Point defects in crystals that contain tellurium: defect formation energy and maximum shift of a host atom

Below are 9 point defects in crystals that contain tellurium with their defect formation energy and maximum shift of a host atom. We computed them with LDA, using GPAW 26.7.0.

| crystal | crystal structure | defect | defect formation energy (eV) | max. shift of a host atom (Å) |
|---|---|---|---|---|
| Cd6Te2SeS3 | P3m1 | Se-on-Te antisite (site 1 of 2), cell of 36 atoms | -0.54 | 0.14 |
| Mg3MnTe4 | P-4m2 | H interstitial, cell of 33 atoms | 0.25 | 0.28 |
| GaInTe2 | R-3m | In vacancy, cell of 27 atoms | 0.48 | 0.19 |
| Ge2TeS | Cm | Ge vacancy (site 1 of 2), cell of 35 atoms | 0.76 | 0.35 |
| Na2Zn3Te4 | P-43m | Na vacancy (site 1 of 2), cell of 35 atoms | 1.13 | 0.26 |
| BiSb3Te6 | – | Te vacancy (site 6 of 6), sheet, cell of 19 atoms | 1.31 | 0.22 |
| ScSnSbTe4 | – | Te vacancy (next to 3 Sb), sheet, cell of 27 atoms | 1.52 | 0.17 |
| Zn5TeC2 | P-62m | Zn vacancy (site 2 of 2), −2% biaxial strain in the (0001) plane, cell of 23 atoms | 2.11 | 0.38 |
| BaTe | rock salt | Te vacancy, cell of 31 atoms | 3.81 | 0.05 |

The defect formation energy and the maximum shift of a host atom show no clear relation in this table. The maximum shift of a host atom is largest for the Zn vacancy in Zn5TeC2, with 0.38 Å, and smallest for the Te vacancy in BaTe, with 0.05 Å.

All defects are neutral, and their energies refer to exchange of atoms with the pure elements.